## Point defects in crystals that contain gold and their defect formation energy and maximum gap near the Fermi level

The table below lists the defect formation energy and maximum gap near the Fermi level of 13 point defects in crystals that contain gold. All values were calculated with PBEsol in VASP.

```
crystal    crystal structure                                                    defect  defect formation energy (eV)  max. gap near the Fermi level (eV)
Y3Au3Sb4               I-43d                               Y vacancy, cell of 39 atoms                         4.383                               0.457
RbAu               CsCl type                         Rb interstitial, cell of 33 atoms                         0.058                               0.370
V2CrAuO7                  C2  O vacancy (next to 1 Au, 1 Cr and 1 V), cell of 32 atoms                         3.130                               0.550
KAuCl4                P2_1/c                Au vacancy (site 2 of 2), cell of 23 atoms                         2.642                               1.238
SrAu2O4               I4_1/a                              Au vacancy, cell of 27 atoms                         4.479                               1.220
NaAuF4                I4/mcm                               F vacancy, cell of 23 atoms                         3.103                               1.578
LiAuO                   Cmme                              Li vacancy, cell of 23 atoms                         3.223                               1.351
Na3AuS2                 R-3c                         Li interstitial, cell of 25 atoms                         0.677                               2.196
LiLa4AuO8               Cmmm                          H interstitial, cell of 29 atoms                         0.506                               0.991
NaAuO2                  Cmcm                         Au interstitial, cell of 33 atoms                         2.602                               0.890
AgAuO                   Cmme                               O vacancy, cell of 23 atoms                         0.588                               0.795
Cu2AuI3                 P3m1                Cu vacancy (site 2 of 4), cell of 35 atoms                        −0.217                               0.618
CsAuCl3               I4/mmm                Au vacancy (2-fold site), cell of 29 atoms                         1.047                               1.243
```

No clear relation between the defect formation energy and the maximum gap near the Fermi level was evident in this table. The 3 crystals that contain sodium had a mean maximum gap near the Fermi level of 1.555 eV, against 0.883 eV for the others.

The defects carried no charge, and their energies were referenced to the pure elements as the source and sink of atoms.